The table below lists the band gap and effective hole mass of 8 crystals of space group Cm that contain arsenic, which I calculated with GLLB-SC in GPAW. The geometries came from an earlier relaxation with r2SCAN. The mean atomic mass was derived from the formula rather than from the runs.

| crystal | band gap (eV) | mean atomic mass (u) | hole mass (mₑ) |
|---|---|---|---|
| Tl3AsSe2S | 1.659 | 125.4 | 0.49 |
| AlGa3As3P | 1.716 | 61.5 | 0.19 |
| GaAl3As4 | 1.843 | 56.3 | 0.29 |
| Ga2AsP | 1.873 | 61.3 | 0.18 |
| Tl3AsSeS2 | 2.064 | 118.7 | 0.74 |
| Al5GaAs6 | 2.462 | 54.5 | 0.25 |
| Al4AsP3 | 2.574 | 34.5 | 0.37 |
| Li2AsPS6 | 2.801 | 31.2 | 1.32 |

Crystals with a larger band gap mostly had a lower mean atomic mass. One exception was Tl3AsSeS2: its band gap was larger than that of GaAl3As4 (2.064 eV against 1.843 eV), yet its mean atomic mass was higher (118.7 u against 56.3 u). Of all the crystals in the table, Li2AsPS6 came out with the largest band gap, 2.801 eV, while Tl3AsSe2S came out with the smallest band gap, 1.659 eV.